Using VASP 6.6.1 with PBE, we calculated the outward shift of the neighbours and maximum shift of a host atom of 19 fluorine vacancies. The results are tabulated here.

| crystal | crystal structure | defect | mean outward shift of neighbours (Å) | max. shift of a host atom (Å) |
|---|---|---|---|---|
| ZrNbF6 | Fm-3m | F vacancy, cell of 31 atoms | −0.579 | 0.66 |
| LiHF2 | R-3m | F vacancy, −2% biaxial strain in the (0001) plane, cell of 31 atoms | −0.521 | 0.52 |
| LuF3 | P-3c1 | F vacancy (next to 6 F and 3 Lu), cell of 23 atoms | −0.368 | 0.52 |
| KH3F4 | R-3c | F vacancy (next to 3 H), cell of 31 atoms | −0.266 | 0.27 |
| K2NiF4 | I4/mmm | F vacancy (2-fold site), cell of 27 atoms | −0.093 | 0.31 |
| VF2 | P4_2/mnm | F vacancy, cell of 23 atoms | −0.087 | 0.11 |
| Ag2F | CdI2 type | F vacancy, cell of 26 atoms | −0.027 | 0.06 |
| MgMn3F8 | Immm | F vacancy (site 3 of 3), cell of 23 atoms | −0.027 | 0.18 |
| BaZnPF | P4/nmm | F vacancy, cell of 31 atoms | −0.010 | 0.20 |
| NiF2 | P4_2/mnm | F vacancy, cell of 23 atoms | 0.015 | 0.10 |
| MgNiF4 | Cmmm | F vacancy (next to 1 Mg and 2 Ni), cell of 23 atoms | 0.029 | 0.19 |
| H4NF | P6_3mc | F vacancy, cell of 35 atoms | 0.031 | 0.04 |
| LiF | I4/mmm | F vacancy, +0.5% biaxial strain in the (001) plane, cell of 31 atoms | 0.041 | 0.04 |
| InF3 | R-3c | F vacancy, cell of 31 atoms | 0.048 | 0.13 |
| Na2LiF3 | P-3m1 | F vacancy (next to 3 Li and 3 Na), cell of 23 atoms | 0.086 | 0.15 |
| BaLiGaF6 | P312 | F vacancy, cell of 26 atoms | 0.096 | 0.32 |
| RbF | P6_3/mmc | F vacancy, cell of 31 atoms | 0.111 | 0.12 |
| Na5AgF6 | P2/m | F vacancy (site 3 of 4), cell of 23 atoms | 0.171 | 0.22 |
| MgHgF4 | Cmmm | F vacancy (2-fold site), −0.8% biaxial strain in the (100) plane, cell of 23 atoms | 0.200 | 0.87 |

Across the set, outward shift of the neighbours spans −0.579 Å (the F vacancy in ZrNbF6) to 0.200 Å (the F vacancy in MgHgF4). Across these crystals, maximum shift of a host atom does not follow outward shift of the neighbours in any evident way.